Here we look at 15 films with (010) faces that contain oxygen. For each one, the table gives the electron affinity, ionisation energy and minimum direct gap as calculated with PBE using CP2K 2026.2. As a preparation step, all crystal structures were relaxed with r2SCAN.

\begin{tabular}{lrrrrr}
\hline
crystal & crystal structure & film & electron affinity (eV) & ionisation energy (eV) & minimum direct gap (eV) \\
\hline
TiGeO4(010) & Cmmm & 9.8 Å & 6.60 & 7.357 & 0.755 \\
ZrGeO4(010) & Cmmm & 10.0 Å & 6.32 & 6.970 & 0.646 \\
Au2O3(010) & Fdd2 & 9.6 Å & 6.31 & 6.586 & 0.311 \\
Zr2HfTiO8(010) & Cmmm & 10.3 Å & 5.34 & 6.894 & 1.725 \\
NbVO5(010) & Cm & 7.4 Å & 5.13 & 7.115 & 2.053 \\
Ta2O5(010) & Cmmm & 13.0 Å & 4.58 & 5.572 & 2.114 \\
NbAlO4(010) & Pbcn & 5.6 Å & 3.56 & 7.445 & 3.978 \\
PbSO3(010) & P2\_1/m & 8.0 Å & 3.33 & 5.913 & 2.647 \\
YNbO4(010) & Imm2 & 6.6 Å & 2.66 & 6.650 & 4.050 \\
ZrHfO4(010) & Pmmn & 7.1 Å & 2.45 & 5.976 & 3.585 \\
Y2O3(010) & Pccn & 18.2 Å & 1.79 & 3.918 & 2.156 \\
NaHO(010) & P2\_1/m & 5.1 Å & 1.65 & 4.067 & 2.437 \\
ZrO2(010) & P2\_1/c & 7.8 Å & 1.55 & 3.685 & 2.138 \\
LaLuO3(010) & P2\_1/m & 5.6 Å & 1.33 & 3.661 & 2.553 \\
La3LuO6(010) & Cm & 7.7 Å & 1.20 & 3.979 & 2.780 \\
\hline
\end{tabular}

The largest minimum direct gap belongs to YNbO4(010), at 4.050 eV. At the other end sits Au2O3(010), whose minimum direct gap of 0.311 eV is the smallest in the table. As a general pattern, the minimum direct gap tends to be smaller where the electron affinity is larger. Some crystals may not follow it. Looking closely, NbAlO4(010) and ZrO2(010) do not fit the pattern. The electron affinity is 3.56 eV for NbAlO4(010) and 1.55 eV for ZrO2(010), while the minimum direct gap is 3.978 eV for NbAlO4(010) and 2.138 eV for ZrO2(010), so the minimum direct gap of NbAlO4(010) is larger. For a further exception, take YNbO4(010) and LaLuO3(010). You would expect YNbO4(010), with the larger electron affinity of 2.66 eV against 1.33 eV, to follow the trend. Its minimum direct gap, however, is larger: 4.050 eV for YNbO4(010) compared with 2.553 eV for LaLuO3(010). Of the crystals listed, 3 contain niobium. Their mean minimum direct gap is 3.360 eV, while the others have a mean of 1.987 eV.